### Crystals of space group P-6m2 that contain silicon and their calculated volume per atom, maximum zone-centre phonon frequency without LO shift and formation energy

The following table summarises the volume per atom, maximum zone-centre phonon frequency without LO shift and formation energy of 18 crystals of space group P-6m2 that contain silicon, each calculated with PET-MAD-S 1.6 as implemented in UPET 0.3.1.

```
crystal    volume per atom (Å³)  max. phonon at Γ, no LO shift (cm⁻¹)  formation energy (eV/atom)
Zr6AlSiC4                 15.65                                 617.7                       −0.92
Sc2AgSiN4                 12.45                                 754.0                       −0.90
Al2CuSiN4                  9.90                                 720.0                       −0.72
V6AlSiC4                  10.68                                 682.8                       −0.63
CaScSiH                   19.38                                 998.4                       −0.51
Pt4Si3Ge3                 16.88                                 288.9                       −0.43
Pt4Si3Sn3                 18.90                                 257.8                       −0.41
SrCdSi                    26.82                                 265.8                       −0.41
SrMgSi                    27.94                                 334.7                       −0.34
BeSiN2                     9.58                                1063.8                       −0.26
W2SiB                     13.02                                 696.7                       −0.10
W2SiC                     12.50                                 619.7                       −0.08
SiGe                      21.39                                 466.5                        0.02
W2SiGe                    15.39                                 451.7                        0.08
AlW6SiC4                  12.12                                 671.6                        0.10
ZnAgSi                    16.41                                 328.7                        0.28
ZnCdSi                    18.80                                 308.0                        0.30
ZnSiN2                    11.91                                 732.9                        0.32
```

Among the crystals in the table, SrMgSi has the largest volume per atom (27.94 Å³) and BeSiN2 has the smallest volume per atom (9.58 Å³). Looking down the table, one sees that the volume per atom mostly runs opposite to the maximum zone-centre phonon frequency without LO shift: crystals with a higher maximum zone-centre phonon frequency without LO shift usually have a smaller volume per atom. The trend does not hold for CaScSiH and W2SiC. Although CaScSiH has the higher maximum zone-centre phonon frequency without LO shift of the two (998.4 cm⁻¹ against 619.7 cm⁻¹), its volume per atom is larger than that of W2SiC (19.38 Å³ against 12.50 Å³). Averaged over the 4 crystals that contain nitrogen, the volume per atom is 10.96 Å³. For the others, the mean is 17.56 Å³. SrMgSi and ZnAgSi have nearly the same maximum zone-centre phonon frequency without LO shift (334.7 cm⁻¹ and 328.7 cm⁻¹), but their volume per atom differs clearly: 27.94 Å³ for SrMgSi and 16.41 Å³ for ZnAgSi.

Not all of these crystals are necessarily possible to make. Calculations like these cannot settle that, and some are known only on paper.